Computed mean nearest-neighbour distance and density across crystals that contain copper

Collected here are the mean nearest-neighbour distance and density of 8 crystals that contain copper, as obtained from BEEF-vdW calculations in VASP 6.6.1. The mean atomic mass in the table is not a result of the calculations but follows from the formula.

| crystal | structure | mean nearest-neighbour distance (Å) | density (g/cm³) | mean atomic mass (u) |
|---|---|---|---|---|
| CuPt2 | I4/mmm | 2.6899 | 17.0 | 151.2 |
| Cu3AsS4 | P-43m | 2.3171 | 4.2 | 49.2 |
| Cu2GeTe3 | Imm2 | 2.6171 | 5.7 | 97.1 |
| BaCuGe3 | Fmm2 | 2.7504 | 6.3 | 83.8 |
| Cu2SnTe3 | Imm2 | 2.6619 | 5.7 | 104.8 |
| TiZnCu2Se2S2 | Fmm2 | 2.3545 | 4.5 | 57.8 |
| CdCu2SnSe4 | I-42m | 2.5245 | 5.4 | 84.3 |
| Cu2SiTe3 | Imm2 | 2.5776 | 5.4 | 89.7 |

On the whole, a larger mean nearest-neighbour distance goes with a higher density in this table. For BaCuGe3 and CuPt2 the tendency does not hold. With 2.7504 Å, the mean nearest-neighbour distance of BaCuGe3 is larger than the 2.6899 Å of CuPt2, yet its density, 6.3 g/cm³, is lower than 17.0 g/cm³. Along the series Cu2SiTe3 2.5776 Å, Cu2GeTe3 2.6171 Å, Cu2SnTe3 2.6619 Å, in which one element moves down its group, the mean nearest-neighbour distance rises at each step.